Here we look at 10 crystals of space group P2/m that contain platinum. For each one, the table gives the Poisson's ratio, mean nearest-neighbour distance and Young's modulus as calculated with EAM using LAMMPS 22 Jul 2025.

| crystal | Poisson's ratio | mean nearest-neighbour distance (Å) | Young's modulus (GPa) |
|---|---|---|---|
| Co4Ni8PdPt | 0.33 | 2.50 | 180 |
| CoNiPt2 | 0.37 | 2.60 | 171 |
| CoNi2Pt3 | 0.38 | 2.59 | 164 |
| CoCuPt2 | 0.37 | 2.61 | 162 |
| FeNi2Pt3 | 0.38 | 2.59 | 151 |
| FeCoNiPt | 0.38 | 2.53 | 136 |
| AgAuPt2 | 0.40 | 2.78 | 131 |
| Au2PdPt | 0.41 | 2.79 | 104 |
| Ag2Au2Pt | 0.39 | 2.80 | 102 |
| AgAu2Pt | 0.40 | 2.79 | 93 |

Looking down the column, Ag2Au2Pt has the largest mean nearest-neighbour distance in the table (2.80 Å), while Co4Ni8PdPt has the smallest (2.50 Å). One trend stands out: when the Young's modulus is higher, the mean nearest-neighbour distance is in most cases smaller. Looking closely, CoNiPt2 and FeCoNiPt do not fit the pattern. The Young's modulus is 171 GPa for CoNiPt2 and 136 GPa for FeCoNiPt, while the mean nearest-neighbour distance is 2.60 Å for CoNiPt2 and 2.53 Å for FeCoNiPt, so the mean nearest-neighbour distance of CoNiPt2 is larger.